**Calculated transverse speed of sound, mean nearest-neighbour distance and elastic constant C44 of crystals of two elements**

The values below are calculated, not measured. They give the transverse speed of sound, mean nearest-neighbour distance and elastic constant C44 of 15 crystals of two elements, from r2SCAN runs in the unnamed plane-wave code.

| crystal | structure | transverse speed of sound (km/s) | mean nearest-neighbour distance (Å) | C44 (GPa) |
|---|---|---|---|---|
| LaCd | CsCl type | 1.7 | 3.41 | 32.5 |
| Sc3Tl | Cu3Au type | 2.1 | 3.20 | 33.9 |
| Ta2Nb | CdI2 type | 2.1 | 2.84 | 61.7 |
| Nb3W5 | Im-3m | 2.6 | 2.78 | 87.0 |
| Mg2Ge | antifluorite | 4.0 | 2.76 | 48.4 |
| ZrSe | NiAs type | 3.2 | 2.75 | 133.6 |
| ScIr2 | cubic Laves | 2.7 | 2.75 | 132.2 |
| HgSe | zinc blende | 1.3 | 2.68 | 21.1 |
| Ga2Au | CdI2 type | 1.4 | 2.68 | 37.2 |
| TiZn2 | cubic Laves | 3.4 | 2.65 | 81.3 |
| GaCo | CsCl type | 3.0 | 2.46 | 124.9 |
| CdO | P6_3mc | 1.6 | 2.19 | 14.8 |
| CuO | P4_2/mmc | 2.0 | 1.93 | 9.7 |
| GeO2 | Pa-3 | 5.0 | 1.92 | 173.4 |
| SiC | P-6m2 | 7.5 | 1.77 | 115.8 |

The transverse speed of sound is highest for SiC (7.5 km/s) and lowest for HgSe (1.3 km/s). Crystals with a higher elastic constant C44 mostly have a higher transverse speed of sound as well. There are exceptions. Mg2Ge and ScIr2 are a counterexample. With 132.2 GPa against 48.4 GPa, ScIr2 has the higher elastic constant C44. But its transverse speed of sound is lower: 2.7 km/s, against 4.0 km/s for Mg2Ge.